For this exercise we took 8 crystals that contain lithium and calculated their minimum direct gaps with PBEsol+D3(BJ), using GPAW 26.7.0. The results are in the table. All structures had been relaxed with r2SCAN before we ran the calculations described here. Note for beginners: the mean atomic mass was obtained from the chemical formula alone, not from the calculations.

\begin{tabular}{lrrr}
\hline
crystal & structure & mean atomic mass (u) & minimum direct gap (eV) \\
\hline
LiInTe2 & P3m1 & 94 & 0.971 \\
LiAlTe2 & P3m1 & 72 & 1.288 \\
CaLiP & P-62m & 26 & 1.339 \\
LiInSe2 & Pna2\_1 & 70 & 1.620 \\
Li2MgGeSe4 & I-42m & 53 & 1.656 \\
Li2AlInTe4 & I-4 & 83 & 1.814 \\
LiO & P6\_3/mmc & 11 & 2.086 \\
LiHS & Pcca & 13 & 3.313 \\
\hline
\end{tabular}

The minimum direct gap was largest for LiHS at 3.313 eV and smallest for LiInTe2 at 0.971 eV. The minimum direct gap and the mean atomic mass tended to move in opposite directions. Crystals whose minimum direct gap was larger mostly had a mean atomic mass that was lower. The trend did not hold for every pair. Li2AlInTe4 had the larger minimum direct gap (1.814 eV against 1.339 eV), yet its mean atomic mass (83 u) was higher than that of CaLiP (26 u). The 3 crystals that contain tellurium had a mean minimum direct gap of 1.358 eV. For the other crystals the mean was 2.003 eV.